Table of band gaps for crystals of space group Cmc2_1

Below are band gaps of 13 crystals of space group Cmc2_1. We calculated them with CP2K at the PBEsol level. The column for mean atomic mass comes from the formula alone.

| crystal | mean atomic mass (u) | band gap (eV) |
|---|---|---|
| Mg3Ge2O7 | 27.51 | 3.105 |
| Mg3Zr2O7 | 30.61 | 4.421 |
| Ca2Nb2O7 | 34.36 | 2.905 |
| Al2InN3 | 35.13 | 1.658 |
| La2Si2O7 | 40.54 | 3.487 |
| MnS | 43.50 | 1.482 |
| TaAlO4 | 45.32 | 3.458 |
| NiS | 45.38 | 0.000 |
| GaB2As3 | 52.68 | 0.796 |
| Ga2BAs3 | 62.50 | 0.651 |
| Si2Ge3Sn | 65.46 | 0.164 |
| MoSbP | 82.89 | 0.000 |
| GePb3C2 | 119.71 | 0.000 |

5 crystals in the table contain oxygen. Their mean band gap is 3.475 eV, compared with 0.594 eV for the remaining ones. A larger band gap mostly goes with a lower mean atomic mass here. An example against the trend: TaAlO4 has a band gap of 3.458 eV, Al2InN3 one of 1.658 eV. The mean atomic mass of TaAlO4 is 45.32 u, which is higher than 35.13 u for Al2InN3. La2Si2O7 and Mg3Ge2O7 are another exception. La2Si2O7 has the larger band gap, with 3.487 eV against 3.105 eV. Yet its mean atomic mass is higher, with 40.54 u against 27.51 u.